## Elastic constant C33 and transverse speed of sound of crystals that contain bismuth from calculation

I ran r2SCAN calculations in VASP for 11 crystals that contain bismuth, and the table gives the elastic constant C33 and transverse speed of sound that came out of them. The column for mean atomic mass needs no calculation. It follows from the formula of each crystal.

```
crystal,structure,C33 (GPa),mean atomic mass (u),transverse speed of sound (km/s)
Al3GaBiAs3,R3m,133,73,2.751
GaBiTeO6,P312,188,56,3.084
GaInBi2,P-4m2,57,151,1.629
Al4Bi2SbAs,P-42m,84,90,2.470
GaBiSeO6,P312,211,50,3.224
In2BiAs,P-4m2,64,128,1.797
SrMg2Bi2,P-3m1,65,111,2.120
InBiTe2,R-3m,42,145,1.788
Bi2SeO2,I4/mmm,128,106,1.683
YBiO3,P-3m1,170,69,2.177
GaBiSO6,P312,233,45,3.394
```

As a tendency, the mean atomic mass falls as the elastic constant C33 rises in this table. The tendency does not hold for GaInBi2 and InBiTe2. The elastic constant C33 of GaInBi2 is 57 GPa and that of InBiTe2 is 42 GPa, but the mean atomic mass of GaInBi2, 151 u, is higher than the 145 u of InBiTe2.